**Density, volume per atom and formation energy of crystals of four elements**

Calculations with PBE, run in SIESTA, provide the density, volume per atom and formation energy of the 9 crystals of four elements in the table below. Unlike the other columns, the mean atomic mass comes from the formula alone, not from the calculations.

```
crystal      structure  density (g/cm³)  volume per atom (Å³)  formation energy (eV/atom)  mean atomic mass (u)
Al3Ga2InN6          Cm            4.862                11.932                     -0.9414                  34.9
ScAlIn2O6           R3            5.646                11.692                     -2.3892                  39.8
CdCuW2O8            P2            7.553                12.305                     -1.7175                  56.0
TaNb2WO8           P-1            7.946                11.818                     -2.4076                  56.5
CaGaSnH           P3m1            4.561                20.891                     -0.4131                  57.4
SnGeSiC            R3m            4.934                19.472                      0.3986                  57.9
Zr2Hf4NbN7        C2/m           10.927                11.804                     -1.8539                  77.7
Co2Pd4SiGe2         Pm            9.173                14.420                     -0.3444                  79.7
CoPd3Te2S2        P3m1            7.757                18.665                     -0.1483                  87.2
```

In most cases, a crystal with a higher formation energy also shows a larger volume per atom. Compare CoPd3Te2S2 with CaGaSnH: the formation energy is -0.1483 eV/atom for CoPd3Te2S2 and -0.4131 eV/atom for CaGaSnH, while the volume per atom is 18.665 Å³ and 20.891 Å³. So the crystal with the higher formation energy here has the smaller volume per atom.